## Films that contain hafnium: density of states near the Fermi level and work function

The table lists density of states near the Fermi level and work function for 12 films that contain hafnium. All values were calculated with PW91 in SIESTA 5.4.2. Before these calculations, all structures had been relaxed with PBEsol.

| crystal | crystal structure | film | DOS within 0.2 eV of the Fermi level (states/eV per atom) | work function (eV) |
|---|---|---|---|---|
| HfN(10-10) | NiAs type | 8.1 Å | 0.332 | 3.14 |
| HfMoN2(11-20) | P-6m2 | 5.4 Å | 0.242 | 3.21 |
| HfTiSi2(110) | Pmc2_1 | 9.0 Å | 0.722 | 3.11 |
| HfCo2Si2(100) | I4/mmm | 3.7 Å | 0.872 | 4.48 |
| ZrHf2Ti2N5(110) | I4/mmm | 4.4 Å | 0.485 | 1.98 |
| ZrHfC2(11-20) | P-6m2 | 6.7 Å | 0.574 | 3.05 |
| Sr2HfRuO6(100) | I4/m | 8.4 Å | 0.178 | 4.05 |
| ZrHfSi2(100) | Pmn2_1 | 7.5 Å | 0.441 | 3.36 |
| HfWC(11-20) | P3m1 | 6.2 Å | 0.593 | 3.01 |
| HfTi2(11-20) | P-6m2 | 11.6 Å | 1.431 | 3.78 |
| HfTaO4(101) | P4/mmm | 11.5 Å | 0.543 | 3.16 |
| ZrHfNbN3(110) | I4mm | 6.7 Å | 0.444 | 2.24 |

No clear link between the work function and the density of states near the Fermi level is seen here.